Calculations with SevenNet-0, carried out in SevenNet, yielded the mean nearest-neighbour distance and surface energy of the 18 films with (001) faces that contain nitrogen shown in the table.

| crystal | crystal structure | film | mean nearest-neighbour distance (Å) | surface energy (J/m²) |
|---|---|---|---|---|
| Ta4N5(001) | I4/m | 8.6 Å | 2.0664 | 1.264 |
| HfTi4N5(001) | Immm | 7.6 Å | 2.0329 | 2.461 |
| HfN(001) | rock salt | 15.9 Å | 2.1967 | 1.057 |
| HfTi4N4(001) | I4/m | 4.2 Å | 2.0067 | 1.426 |
| GaN(001) | rock salt | 8.4 Å | 2.0860 | 0.547 |
| HfTiN2(001) | Pmmn | 12.5 Å | 2.1432 | 2.454 |
| Ti2NbCN2(001) | Immm | 9.1 Å | 2.0874 | 2.403 |
| Ti2CrN3(001) | Immm | 17.5 Å | 2.0324 | 1.990 |
| ZrN(001) | rock salt | 9.2 Å | 2.2018 | 1.011 |
| Hf2NbN3(001) | Immm | 14.2 Å | 2.1730 | 2.307 |
| Ti6CN5(001) | Cmmm | 12.8 Å | 2.0876 | 1.467 |
| TiN(001) | rock salt | 18.9 Å | 2.0992 | 1.426 |
| ScN(001) | rock salt | 13.4 Å | 2.2036 | 1.114 |
| Nb3N5(001) | Cmcm | 10.3 Å | 1.9644 | 1.020 |
| InN(001) | rock salt | 16.3 Å | 2.2948 | 0.249 |
| BaSiN2(001) | Cmce | 3.8 Å | 1.8870 | 0.910 |
| TaNO(001) | P2_1/c | 7.7 Å | 1.9476 | 1.430 |
| Ca3AsN(001) | Pnma | 10.0 Å | 2.4859 | 0.601 |

No clear relation between the mean nearest-neighbour distance and the surface energy is apparent in this table. Among the crystals listed, Ca3AsN(001) has the largest mean nearest-neighbour distance, at 2.4859 Å, and BaSiN2(001) the smallest, at 1.8870 Å.